**Crystals of space group P6_3/mmc and their volume per atom and formation energy**

In this section I turn to 8 crystals of space group P6_3/mmc. Their volume per atom and formation energy, as listed below, come from calculations with PBE+U that I carried out in VASP 6.6.1.

```json
[
  {"crystal": "Rb3MnZn2F9", "volume per atom (Å³)": 15.8, "formation energy (eV/atom)": -2.883},
  {"crystal": "Rb3Fe2NiF9", "volume per atom (Å³)": 15.4, "formation energy (eV/atom)": -2.733},
  {"crystal": "InFeCo4O7", "volume per atom (Å³)": 12.3, "formation energy (eV/atom)": -1.491},
  {"crystal": "Cs2RbCr2F9", "volume per atom (Å³)": 19.0, "formation energy (eV/atom)": -3.107},
  {"crystal": "Rb3MnNi2F9", "volume per atom (Å³)": 15.4, "formation energy (eV/atom)": -2.779},
  {"crystal": "Zn4GaFeO7", "volume per atom (Å³)": 11.8, "formation energy (eV/atom)": -1.834},
  {"crystal": "BaSr2Mn3O9", "volume per atom (Å³)": 12.2, "formation energy (eV/atom)": -2.474},
  {"crystal": "Rb3Mg2NiF9", "volume per atom (Å³)": 14.7, "formation energy (eV/atom)": -3.233}
]
```

On the whole, crystals with a larger volume per atom have a lower formation energy, although there are exceptions. A counterexample: Rb3MnZn2F9 (volume per atom 15.8 Å³, formation energy −2.883 eV/atom) and Rb3Mg2NiF9 (volume per atom 14.7 Å³, formation energy −3.233 eV/atom). The volume per atom of Rb3MnZn2F9 is larger, yet its formation energy is higher. Of the crystals in the table, InFeCo4O7 has the highest formation energy, −1.491 eV/atom, and Rb3Mg2NiF9 the lowest, −3.233 eV/atom.

Calculations of this kind do not show whether all of these crystals can be made, and some of them exist only on paper.